Crystals of space group I-42m: lattice thermal conductivity at 300 K and volume per atom

The table lists the lattice thermal conductivity at 300 K and volume per atom of 7 crystals of space group I-42m, which we calculate with PET-OMat-S in UPET.

| crystal | lattice thermal conductivity at 300 K (W/(m K)) | volume per atom (Å³) |
|---|---|---|
| MgAl2Se4 | 10 | 25.850 |
| AlGa2InAs4 | 16 | 25.101 |
| AlGa2InP4 | 30 | 22.145 |
| Si7Sn | 37 | 21.982 |
| AlGa3P4 | 46 | 20.872 |
| Si7C | 83 | 17.364 |
| GaAl3N4 | 87 | 10.924 |

The volume per atom ranges from 10.924 Å³ for GaAl3N4 to 25.850 Å³ for MgAl2Se4. Ranked by the volume per atom, the crystals stand in precisely the opposite order to their ranking by the lattice thermal conductivity at 300 K.